The table lists the density and volume per atom of 14 crystals of space group I4/m, which we calculate with PET-OMat-S in UPET. The formula alone fixes the mean atomic mass, so the calculations do not affect it.

\begin{tabular}{lrrr}
\hline
crystal & density (g/cm³) & mean atomic mass (u) & volume per atom (Å³) \\
\hline
BaCa4 & 2.1 & 60 & 46.01 \\
In2TeS4 & 4.1 & 69 & 28.23 \\
Ti5Te4 & 6.3 & 83 & 21.81 \\
HfPbO3 & 8.1 & 87 & 17.74 \\
Ta8Ni3Pt & 15.6 & 152 & 16.18 \\
Pt4W & 20.6 & 193 & 15.53 \\
HfO2 & 8.0 & 70 & 14.59 \\
Sr2MgWO6 & 6.2 & 48 & 12.89 \\
Sr2NiReO6 & 6.8 & 52 & 12.58 \\
KRu4O8 & 6.0 & 44 & 12.19 \\
La2AlRuO6 & 7.0 & 50 & 11.86 \\
YZr4O10 & 5.9 & 41 & 11.56 \\
Li4NbO4 & 3.1 & 21 & 11.00 \\
HfV4N5 & 7.9 & 45 & 9.56 \\
\hline
\end{tabular}

Crystals with a higher mean atomic mass mostly have a higher density as well. In2TeS4 and HfV4N5 run against this tendency: In2TeS4 has the higher mean atomic mass of the two (69 u against 45 u), yet its density, 4.1 g/cm³, is lower than that of HfV4N5, 7.9 g/cm³. With a volume per atom of 28.23 Å³ against 9.56 Å³, the atoms of In2TeS4 take up more room than those of HfV4N5. This outweighs their greater mass and makes In2TeS4 the less dense crystal. The tendency also fails for BaCa4 and KRu4O8. Here BaCa4 reaches 60 u in mean atomic mass against 44 u for KRu4O8, so its mean atomic mass is higher, yet its density is lower, with 2.1 g/cm³ against 6.0 g/cm³. Although the atoms of BaCa4 are heavier than those of KRu4O8, BaCa4 has the lower density. Density is mean atomic mass over volume per atom, and the volume per atom of BaCa4 (46.01 Å³) exceeds that of KRu4O8 (12.19 Å³). Of all entries, Pt4W has the highest density, at 20.6 g/cm³, and BaCa4 has the lowest, at 2.1 g/cm³.